The table below lists the substitution energy and gap between filled and empty levels of 7 gold-doped crystals that contain oxygen, as calculated with PBEsol in the unnamed plane-wave code.

| crystal | crystal structure | defect | substitution energy (eV) | gap between filled and empty levels (eV) |
|---|---|---|---|---|
| Ca2SnO4 | Pbam | Au-doped, cell of 28 atoms | 5.5 | 0.1 |
| AlAgO2 | P6_3/mmc | Au-doped, cell of 32 atoms | 0.2 | 1.2 |
| In2O3 | R-3c | Au-doped, cell of 30 atoms | 5.4 | 0.0 |
| Bi2SeO2 | I4/mmm | Au-doped, cell of 25 atoms | 2.6 | 0.6 |
| HfSiO4 | I4_1/amd | Au-doped, cell of 48 atoms | 14.2 | 0.1 |
| MnNiHO3 | Cmc2_1 | Au-doped, cell of 24 atoms | 4.1 | 0.5 |
| SrTiO3 | I4/mcm | Au-doped, cell of 40 atoms | 10.7 | 0.0 |

Of the crystals listed, Au-doped HfSiO4 has the highest substitution energy, 14.2 eV, and Au-doped AlAgO2 the lowest, 0.2 eV. On the whole, the crystals with the larger gap between filled and empty levels are those with the lower substitution energy. Compare Au-doped HfSiO4 with Au-doped In2O3. The gap between filled and empty levels is larger for Au-doped HfSiO4 (0.1 eV, against 0.0 eV), while the substitution energy of Au-doped HfSiO4 is higher (14.2 eV, against 5.4 eV). Defect energies are given for neutral defects, with atoms exchanged with the pure elements.